# Calculated values: effective hole mass and minimum direct gap of crystals that contain sulfur

For 13 crystals that contain sulfur, the table gives the effective hole mass and minimum direct gap as calculated with PBE+D3(BJ) in the unnamed code.

```
crystal     structure  hole mass (mₑ)  minimum direct gap (eV)
W3MoS8           Pmm2           0.660                    1.434
SiS2             Ibam           1.530                    2.981
NbInS4            I-4           0.986                    1.230
SiS2           P2_1/c           1.388                    3.107
Mo3TeSeS4          Cm           0.902                    1.339
W2TeS3         Pmn2_1           0.826                    1.165
NbSbS4            I-4           0.495                    0.628
NbAsS4            I-4           0.492                    0.497
ZrHfS4           P2/m           0.636                    0.899
Lu2SeS2         P-3m1           1.190                    1.879
Mo4TeSe4S3         Cm           0.977                    1.078
Sn5Se3S7         P3m1           0.567                    0.840
In6TeSe2S3         Cm           0.155                    0.401
```

Among these crystals, SiS2 (P2_1/c) has the largest minimum direct gap, at 3.107 eV, and In6TeSe2S3 the smallest minimum direct gap, at 0.401 eV. The crystals with a larger minimum direct gap mostly also have a larger effective hole mass. One exception is W3MoS8, whose minimum direct gap (1.434 eV) is larger than that of Mo4TeSe4S3 (1.078 eV) while its effective hole mass (0.660 mₑ) is smaller than that of Mo4TeSe4S3 (0.977 mₑ).